With MACE-MPA-0 in MACE 0.3.16, the elastic constant C33, Poisson's ratio, transverse speed of sound and formation energy were calculated for 13 crystals that contain lanthanum. The results are listed in the table.

<table>
<tr><th>crystal</th><th>structure</th><th>C33 (GPa)</th><th>Poisson's ratio</th><th>transverse speed of sound (km/s)</th><th>formation energy (eV/atom)</th></tr>
<tr><td>LaSc3O6</td><td>R3</td><td>167</td><td>0.2928</td><td>3.72</td><td>−3.6349</td></tr>
<tr><td>La2MgSiO6</td><td>R-3</td><td>328</td><td>0.2793</td><td>3.75</td><td>−3.3001</td></tr>
<tr><td>LaTi2AgO6</td><td>P4/mmm</td><td>311</td><td>0.3133</td><td>3.70</td><td>−2.8746</td></tr>
<tr><td>La2AlRuO6</td><td>R-3</td><td>234</td><td>0.3607</td><td>2.78</td><td>−2.8297</td></tr>
<tr><td>Sr2LaRuO6</td><td>R-3</td><td>160</td><td>0.3611</td><td>2.51</td><td>−2.5176</td></tr>
<tr><td>LiLaSn2O6</td><td>P4/mmm</td><td>263</td><td>0.2937</td><td>3.50</td><td>−2.1886</td></tr>
<tr><td>LaCdPO</td><td>R-3m</td><td>159</td><td>0.3120</td><td>2.57</td><td>−1.8839</td></tr>
<tr><td>KLaHf2Se6</td><td>P4/mmm</td><td>118</td><td>0.3206</td><td>1.99</td><td>−1.3703</td></tr>
<tr><td>LaLuBiP</td><td>R3m</td><td>96</td><td>0.2782</td><td>2.08</td><td>−1.1957</td></tr>
<tr><td>KLaZnH6</td><td>P3m1</td><td>78</td><td>0.2056</td><td>2.90</td><td>−0.3160</td></tr>
<tr><td>CaLa2CdAg4</td><td>P4/mmm</td><td>68</td><td>0.3651</td><td>1.43</td><td>−0.2954</td></tr>
<tr><td>La2MgPb</td><td>P6_3/mmc</td><td>58</td><td>0.3548</td><td>1.35</td><td>−0.1658</td></tr>
<tr><td>La7Co3</td><td>P6_3mc</td><td>61</td><td>0.3434</td><td>1.47</td><td>−0.1267</td></tr>
</table>

In most cases, a higher transverse speed of sound goes with a higher elastic constant C33. Exceptions may occur. KLaZnH6 is an exception. Its transverse speed of sound is higher than that of Sr2LaRuO6 (2.90 km/s against 2.51 km/s). Yet its elastic constant C33, 78 GPa, is lower than that of Sr2LaRuO6, 160 GPa.